Table of surface energy and band gap for films with (11-20) faces

Listed below are 7 films with (11-20) faces with their surface energy and band gap, all calculated with PBE using VASP.

```
crystal,crystal structure,film,surface energy (J/m²),band gap (eV)
Zn2Hg2SeS3(11-20),P3m1,8.2 Å,0.17,1.32
AlGa2SbAs2(11-20),P3m1,4.2 Å,0.42,1.44
Sb(11-20),R-3m,17.5 Å,0.45,0.00
Al2GaIn2As5(11-20),R3m,8.4 Å,0.51,1.17
MgCdS2(11-20),R-3m,11.4 Å,0.68,0.86
NiPd(11-20),R-3m,6.7 Å,1.66,0.00
CuRu3(11-20),P-6m2,4.1 Å,2.73,0.00
```

Most crystals with a larger band gap show a lower surface energy. An exception appears when MgCdS2(11-20) is compared with Sb(11-20). With a band gap of 0.86 eV against 0.00 eV, MgCdS2(11-20) has the larger band gap, while its surface energy (0.68 J/m²) is higher than that of Sb(11-20) (0.45 J/m²).